Calculations with PET-MAD-S 1.6 in UPET supply the volume per atom, shear modulus, elastic constant C33 and elastic constant C44 of the 6 crystals of space group P-6m2 that contain fluorine gathered in the following table.

```
crystal     volume per atom (Å³)  shear modulus (GPa)  C33 (GPa)  C44 (GPa)
Ba2Hf2P3F3                23.305                    8     120.88        6.7
ScZn2S3F                  15.620                   13     190.82        1.5
ScZn2Te3F                 21.397                   16     116.74        9.1
ScZn2Se3F                 17.622                   21     159.72        8.2
ZnCdPF                    18.488                   29     155.46       23.1
HfGaN2F                   11.993                   40     580.91       10.1
```

Between HfGaN2F and Ba2Hf2P3F3 lies the full spread in volume per atom, from 11.993 Å³ to 23.305 Å³. A larger volume per atom is, for the most part, accompanied by a lower elastic constant C33. For Ba2Hf2P3F3, the volume per atom of 23.305 Å³ exceeds the 21.397 Å³ of ScZn2Te3F, yet its elastic constant C33 is higher, 120.88 GPa against 116.74 GPa, contrary to the trend. Down the series ScZn2S3F 15.620 Å³, ScZn2Se3F 17.622 Å³, ScZn2Te3F 21.397 Å³, the volume per atom rises at each step.